This entry collects calculated values of the elastic constant C11, mean nearest-neighbour distance and transverse speed of sound for 11 crystals of four elements. All calculations were carried out in UPET at the PET-OMAD-S level.

```
crystal             C11 (GPa)  mean nearest-neighbour distance (Å)  transverse speed of sound (km/s)
ZrNb2MoN4 (P-3m1)         454                                2.207                              4.46
Ba2HfTiO6 (Fm-3m)         303                                2.169                              3.74
Ti3Mo3C2O4 (P-3m1)        361                                2.159                              3.74
Hf2VCN2 (P3m1)            448                                2.164                              3.68
ZrHf2MoN4 (P3m1)          391                                2.235                              3.43
Al3SbAsP (P3m1)           109                                2.447                              3.03
Al2CuAgS4 (I-42m)         102                                2.300                              2.61
Zn3BeCd3Se7 (R3m)          86                                2.437                              2.01
GaAuSnS4 (I-4)             49                                2.338                              1.83
Cd5Te2SeS2 (I-4m2)         76                                2.632                              1.65
LiIn2AgTe4 (I-4)           45                                2.743                              1.61
```

A tendency can be seen for the elastic constant C11 to be higher in those crystals whose transverse speed of sound is higher. Ba2HfTiO6 and ZrHf2MoN4 illustrate that the relation is not strict: Ba2HfTiO6 has the higher transverse speed of sound of the two (3.74 km/s against 3.43 km/s), yet the lower elastic constant C11 (303 GPa against 391 GPa). Averaged over the 3 crystals that contain molybdenum, the transverse speed of sound is 3.88 km/s. For the others it is 2.52 km/s.